### Band gaps of crystals of three elements, a worked exercise

Consider the following 12 crystals of three elements. Their band gaps were calculated using VASP 6.6.1 at the M06-SX level, and the results are given in the table. The crystal structures had been relaxed beforehand with HSE06. The mean atomic mass is simply worked out from the formula, and so stands apart from the calculated values.

```
crystal  structure  band gap (eV)  mean atomic mass (u)
ZnSnP2       I-42d           1.88                  61.5
Na2CO3    P6_3/mmc           5.31                  17.7
VTlF8         Amm2           3.80                  40.7
ZnSiP2       I-42d           2.02                  38.9
Ca3SiO        Imma           0.67                  32.9
CdGeP2       I-42d           1.83                  61.7
NaNbO3        P4mm           3.79                  32.8
CsPbI3        Pnma           3.48                 144.2
Ca3SnO       Pm-3m           0.42                  51.0
ScVO4     I4_1/amd           4.88                  26.6
MgCN2         R-3m           5.72                  16.1
AgNbO3        P4mm           3.45                  49.8
```

Crystals with a larger band gap tend, on the whole, to have a lower mean atomic mass. This does not hold for every pair. Although the band gap of CsPbI3 (3.48 eV) is larger than that of Ca3SiO (0.67 eV), the mean atomic mass of CsPbI3 is higher: 144.2 u against 32.9 u. Splitting the table, the mean band gap is 1.91 eV for the 3 crystals that contain phosphorus and 3.50 eV for the remaining ones.